Using PBE as implemented in SIESTA 5.4.2, the density and volume per atom of 7 crystals of space group P6/mmm were calculated. The results are shown below. The mean atomic mass is taken from the formula of each crystal, not from the calculations.

| crystal | density (g/cm³) | volume per atom (Å³) | mean atomic mass (u) |
|---|---|---|---|
| NbB2 | 6.8 | 9.298 | 38.18 |
| HfB2 | 11.1 | 9.971 | 66.70 |
| VB2 | 5.1 | 7.910 | 24.19 |
| TaB2 | 12.1 | 9.232 | 67.52 |
| Ni6MoSi6 | 6.6 | 12.000 | 47.43 |
| LuRu3B2 | 10.6 | 13.080 | 83.30 |
| WSe3 | 5.2 | 33.382 | 105.19 |

Among these crystals, WSe3 has the largest volume per atom, at 33.382 Å³, and VB2 the smallest, at 7.910 Å³. In general, the volume per atom tends to be larger where the mean atomic mass is higher, though not in every case. Not every pair follows the pattern. For TaB2 and Ni6MoSi6, the mean atomic masses are 67.52 u and 47.43 u, so TaB2 has the higher mean atomic mass, yet the volumes per atom are 9.232 Å³ and 12.000 Å³, and the volume per atom of TaB2 is the smaller one. For VB2 7.910 Å³, NbB2 9.298 Å³, TaB2 9.232 Å³, where a single element moves down its group, the volume per atom goes up at some steps and down at others.